**Summary of volume per atom and density in crystals of space group R-3m**

This table covers 13 crystals of space group R-3m. Their volume per atom and density were calculated in CP2K 2026.2 at the LDA level. Unlike the other columns, the mean atomic mass follows directly from the formula.

| crystal | volume per atom (Å³) | mean atomic mass (u) | density (g/cm³) |
|---|---|---|---|
| CuBiTe2 | 25.507 | 131.9 | 8.59 |
| GeSb2Te2Se2 | 26.092 | 104.2 | 6.63 |
| Sc2Te3 | 27.958 | 94.5 | 5.62 |
| Sb2TeS2 | 25.323 | 87.0 | 5.71 |
| MgHgO2 | 13.018 | 64.2 | 8.19 |
| KLaS2 | 27.322 | 60.5 | 3.68 |
| CdSnF4 | 14.110 | 51.2 | 6.02 |
| Mg2AsBr | 22.158 | 50.9 | 3.81 |
| FeS | 12.777 | 44.0 | 5.71 |
| IN2O | 14.984 | 42.7 | 4.74 |
| Ti8C5 | 11.756 | 34.1 | 4.81 |
| MgSn3C4N8 | 14.043 | 33.8 | 3.99 |
| Mg2NCl | 13.702 | 24.5 | 2.97 |

In this set, the volume per atom is largest for Sc2Te3 (27.958 Å³) and smallest for Ti8C5 (11.756 Å³). Crystals with a larger volume per atom tend to have a higher mean atomic mass as well.

Despite a volume per atom of 14.984 Å³, larger than the 13.018 Å³ of MgHgO2, IN2O has a mean atomic mass of 42.7 u, which is lower than the 64.2 u of MgHgO2. A further case is MgSn3C4N8 against FeS. With 14.043 Å³, MgSn3C4N8 has the larger volume per atom (against 12.777 Å³), but its mean atomic mass is lower, at 33.8 u compared with 44.0 u. For CuBiTe2 and Sb2TeS2, the volume per atom barely differs (25.507 Å³, 25.323 Å³), while the mean atomic mass does (131.9 u, 87.0 u).